The table covers 15 crystals that contain gallium. Each row gives the minimum direct gap, effective hole mass and formation energy as calculated with PBEsol in the unnamed code.

```json
[
  {"crystal": "AlGa2SbP2", "structure": "Imm2", "minimum direct gap (eV)": 0.7, "hole mass (mₑ)": 0.18, "formation energy (eV/atom)": -0.277},
  {"crystal": "Ga5As4P", "structure": "Cm", "minimum direct gap (eV)": 0.7, "hole mass (mₑ)": 0.10, "formation energy (eV/atom)": -0.331},
  {"crystal": "Y2Sc2Ga2InN7", "structure": "Imm2", "minimum direct gap (eV)": 1.1, "hole mass (mₑ)": 0.45, "formation energy (eV/atom)": -1.052},
  {"crystal": "Ga3As2P", "structure": "Cmc2_1", "minimum direct gap (eV)": 0.8, "hole mass (mₑ)": 0.15, "formation energy (eV/atom)": -0.336},
  {"crystal": "BaZrGa2O6", "structure": "P4/mmm", "minimum direct gap (eV)": 2.2, "hole mass (mₑ)": 1.09, "formation energy (eV/atom)": -2.299},
  {"crystal": "AlGa4As3P2", "structure": "I-4m2", "minimum direct gap (eV)": 1.2, "hole mass (mₑ)": 0.16, "formation energy (eV/atom)": -0.369},
  {"crystal": "Ga3InN4", "structure": "P3m1", "minimum direct gap (eV)": 0.7, "hole mass (mₑ)": 0.38, "formation energy (eV/atom)": -0.382},
  {"crystal": "Ga2InN3", "structure": "I-4m2", "minimum direct gap (eV)": 0.7, "hole mass (mₑ)": 0.21, "formation energy (eV/atom)": -0.343},
  {"crystal": "Zn3GaInO6", "structure": "R3m", "minimum direct gap (eV)": 1.0, "hole mass (mₑ)": 0.93, "formation energy (eV/atom)": -1.618},
  {"crystal": "YGa2InN4", "structure": "P3m1", "minimum direct gap (eV)": 0.8, "hole mass (mₑ)": 0.66, "formation energy (eV/atom)": -0.547},
  {"crystal": "Sr2CaGa3Ge3H3", "structure": "R3", "minimum direct gap (eV)": 0.6, "hole mass (mₑ)": 0.19, "formation energy (eV/atom)": -0.519},
  {"crystal": "Y3Ga2InN6", "structure": "P3m1", "minimum direct gap (eV)": 0.9, "hole mass (mₑ)": 0.66, "formation energy (eV/atom)": -0.861},
  {"crystal": "AlGa2BN4", "structure": "P3m1", "minimum direct gap (eV)": 2.9, "hole mass (mₑ)": 0.60, "formation energy (eV/atom)": -0.728},
  {"crystal": "Ga2TeSeS", "structure": "Cc", "minimum direct gap (eV)": 1.8, "hole mass (mₑ)": 0.43, "formation energy (eV/atom)": -0.524},
  {"crystal": "Al4GaAs5", "structure": "I-4", "minimum direct gap (eV)": 1.6, "hole mass (mₑ)": 0.21, "formation energy (eV/atom)": -0.412}
]
```

The effective hole mass ranges from 0.10 mₑ for Ga5As4P up to 1.09 mₑ for BaZrGa2O6. The effective hole mass and the formation energy tend to move in opposite directions in this table. Compare YGa2InN4 with Y2Sc2Ga2InN7: at 0.66 mₑ against 0.45 mₑ, the effective hole mass of YGa2InN4 is larger, while its formation energy of −0.547 eV/atom is higher than the −1.052 eV/atom of Y2Sc2Ga2InN7. AlGa2SbP2 and Ga3As2P are another exception: AlGa2SbP2 has the larger effective hole mass (0.18 mₑ against 0.15 mₑ), yet its formation energy is higher, at −0.277 eV/atom compared with −0.336 eV/atom for Ga3As2P. Split the table into the 4 crystals that contain phosphorus and the others: the mean effective hole mass is 0.15 mₑ for the first group and 0.53 mₑ for the second.